Listed below are the band gap and volume per atom of 10 crystals of space group R3 that contain antimony. None of the values is taken from experiment: each was calculated with r2SCAN, with VASP used for the runs.

```
crystal      band gap (eV)  volume per atom (Å³)
InAu4Sb               0.00                  20.4
Pt4Bi7Sb              0.00                  25.5
Pd4Sb4Te3Se           0.00                  23.5
PtBiSb                0.00                  24.4
Pd4Sb4TeSe3           0.00                  22.4
Rh3IrSb4Se4           0.83                  20.1
Ag6SbPSe6             1.08                  24.4
NaFeSb2O6             1.43                  13.8
Na2BiSbO6             2.15                  13.6
BaSrScSbO6            4.32                  13.6
```

Crystals with a larger band gap are generally found to have a smaller volume per atom, although the trend is not followed in every case. Exceptions do occur. For Ag6SbPSe6, a band gap of 1.08 eV is found together with a volume per atom of 24.4 Å³, and for InAu4Sb, a band gap of 0.00 eV together with a volume per atom of 20.4 Å³. Thus Ag6SbPSe6 has the larger band gap, but its volume per atom is larger. If the crystals that contain oxygen are taken separately, 3 in number, their mean volume per atom is found to be 13.7 Å³, compared with 23.0 Å³ for the remainder.